## Calculated Fermi velocity and density of states near the Fermi level of crystals that contain chlorine

The values in the table are not measured but calculated: Fermi velocity and density of states near the Fermi level for 9 crystals that contain chlorine, obtained with r2SCAN in VASP. A relaxation with PBE preceded these calculations and provided the crystal structures. The mean atomic mass is not a result of the calculations. It follows directly from the chemical formula.

```
crystal	mean Fermi velocity (×10⁵ m/s)	DOS within 0.2 eV of the Fermi level (states/eV per atom)	mean atomic mass (u)
Co2NCl (P3m1)	1.957	0.663	41.8
Zr2NCl (P-6m2)	4.191	0.342	58.0
In2PCl (R-3m)	5.353	0.351	74.0
Cd2AsCl (R-3m)	5.202	0.179	83.8
Cd2SbCl (P3m1)	4.054	0.182	95.5
Hf2NCl (P-6m2)	4.496	0.282	101.6
Cd2BiCl (P-6m2)	4.733	0.231	117.3
Hg2SbCl (R3m)	3.279	0.173	139.6
Hg2BiCl (R3m)	3.284	0.183	161.4
```

Knowing the Fermi velocity of a crystal here tells us little about its mean atomic mass. The highest Fermi velocity in the table is that of In2PCl, at 5.353 ×10⁵ m/s. At the other end stands Co2NCl, with 1.957 ×10⁵ m/s.